Films with (010) faces: density of states near the Fermi level and work function

For 18 films with (010) faces, the density of states near the Fermi level and work function were calculated with PBEsol, using CP2K 2026.2, and the results are collected in the following table. Prior to these calculations, all structures were relaxed with r2SCAN.

```
crystal         crystal structure    film  DOS within 0.2 eV of the Fermi level (states/eV per atom)  work function (eV)
Lu2AlGaB8(010)               Amm2   4.6 Å                                                      0.390                 4.1
Ta5NbC3N3(010)               Amm2  13.6 Å                                                      0.339                 4.6
Ta2NbCN2(010)                Amm2   9.2 Å                                                      0.500                 4.7
NiPdSiGe(010)              Pmc2_1  11.8 Å                                                      0.478                 4.3
NiPdGe2(010)               Pmc2_1  18.0 Å                                                      0.420                 4.3
HfTiC(010)                   Cmmm  15.3 Å                                                      0.648                 3.5
Pd5PtSi3(010)                Amm2  22.2 Å                                                      0.215                 4.8
Ta2MoCN2(010)                Amm2   4.5 Å                                                      0.924                 4.5
Zr2HfN3(010)                 Immm   6.8 Å                                                      0.320                 2.4
Ti2WMoC4(010)                C2/m   6.1 Å                                                      0.483                 4.3
Ag2Pd3Sn(010)                C2/m   6.2 Å                                                      0.458                 4.6
CoPtSi2(010)               Pmc2_1   5.9 Å                                                      0.477                 4.8
CoNiSiGe(010)              Pmc2_1  17.5 Å                                                      0.352                 4.4
TaNbC2(010)                  C2/m   7.9 Å                                                      0.484                 4.1
WMo2(010)                    Fmmm   4.4 Å                                                      1.005                 4.8
TiNbCN(010)                  C2/m   4.6 Å                                                      0.460                 4.0
NiPdSi2(010)                 Pmmn   9.9 Å                                                      0.339                 4.8
TiCoSi4(010)                 Amm2   3.5 Å                                                      0.748                 4.8
```

Comparing the work function with the density of states near the Fermi level across the table reveals no consistent pattern. Separating out the 3 crystals that contain molybdenum gives a mean density of states near the Fermi level of 0.804 states/eV per atom for this group and 0.442 states/eV per atom for the others.